Maximum gap near the Fermi level and distance to the site's neighbours in a set of tantalum-doped crystals

We list 16 tantalum-doped crystals in the table below. Each row shows the maximum gap near the Fermi level and distance to the site's neighbours of one crystal. These values were computed with PBEsol in VASP.

```
crystal,crystal structure,defect,max. gap near the Fermi level (eV),mean distance to neighbours (Å)
K2WO4,C2/m,"Ta-doped, cell of 28 atoms",4.264,1.859
ZrHfO4,Pban,"Ta-doped, cell of 24 atoms",3.575,2.191
MgTiO3,R3c,"Ta-doped, cell of 40 atoms",3.446,1.917
NbGaO4,P2/c,"Ta-doped, cell of 48 atoms",3.113,1.995
YVO4,I4_1/amd,"Ta-doped, cell of 36 atoms",3.013,1.841
Si2GeSnO8,Immm,"Ta-doped, cell of 48 atoms",2.382,1.988
TiO2,I4_1/amd,"Ta-doped, cell of 30 atoms",2.243,1.975
KNbO3,R3m,"Ta-doped, cell of 35 atoms",2.084,1.928
HfSnO4,Pmn2_1,"Ta-doped, cell of 24 atoms",2.045,2.014
BaSrTi2O6,Amm2,"Ta-doped, cell of 30 atoms",1.994,1.984
SrTiO3,cubic perovskite,"Ta-doped, cell of 40 atoms",1.980,1.965
Hf2GeSnO8,Immm,"Ta-doped, cell of 36 atoms",1.881,2.007
Ca2Nb2O7,Fd-3m,"Ta-doped, cell of 44 atoms",1.748,1.973
NbO2,I4_1/a,"Ta-doped, cell of 24 atoms",1.543,2.023
LiPb2BiO6,R3,"Ta-doped, cell of 30 atoms",0.799,2.014
ZnO,wurtzite,"Ta-doped, cell of 36 atoms",0.607,1.886
```

Knowing the distance to the site's neighbours of a crystal here says little about its maximum gap near the Fermi level. The largest maximum gap near the Fermi level belongs to Ta-doped K2WO4. The smallest maximum gap near the Fermi level belongs to Ta-doped ZnO.